For 8 crystals of space group Cmc2_1 that contain oxygen, we report the minimum direct gaps as obtained from calculations with revTPSS, run in VASP 6.6.1. The geometries come from an earlier relaxation with PBEsol and were kept as they were for the present calculations. The mean atomic mass is included for reference and comes from the formula, not from the calculations.

| crystal | minimum direct gap (eV) | mean atomic mass (u) |
|---|---|---|
| LaTaO4 | 3.5 | 64 |
| ScTaO4 | 3.5 | 48 |
| TaAlO4 | 3.3 | 45 |
| Si2As2O | 1.3 | 44 |
| Ge2N2O | 3.0 | 38 |
| Na2GeO3 | 3.6 | 28 |
| Na2FeO3 | 0.6 | 25 |
| Si2N2O | 5.2 | 20 |

No clear trend connects the minimum direct gap with the mean atomic mass here. The minimum direct gap ranges from 0.6 eV for Na2FeO3 up to 5.2 eV for Si2N2O.